## Computed minimum direct gaps for crystals of two elements

The table below lists the minimum direct gaps of 7 crystals of two elements, calculated with B3PW91 in PySCF. The calculations start from structures previously relaxed with rev-vdW-DF2. As a quantity determined by the formula, the mean atomic mass is not among the calculated results.

```
crystal  structure  minimum direct gap (eV)  mean atomic mass (u)
WTe2      P6_3/mmc                    1.948                   146
AlN          P-6m2                    3.278                    20
MoTe2     P6_3/mmc                    1.993                   117
GaN          P-6m2                    3.084                    42
BN        P6_3/mmc                    5.218                    12
WSe2      P6_3/mmc                    2.564                   114
BN           P-6m2                    6.144                    12
```

Among these crystals, BN (P-6m2) shows the largest minimum direct gap (6.144 eV), while WTe2 shows the smallest (1.948 eV). There is a general tendency for the mean atomic mass to be lower when the minimum direct gap is larger. In the series BN (P-6m2) 6.144 eV, AlN 3.278 eV, GaN 3.084 eV, where one element is replaced by the next one down in the same group, the minimum direct gap falls at each step.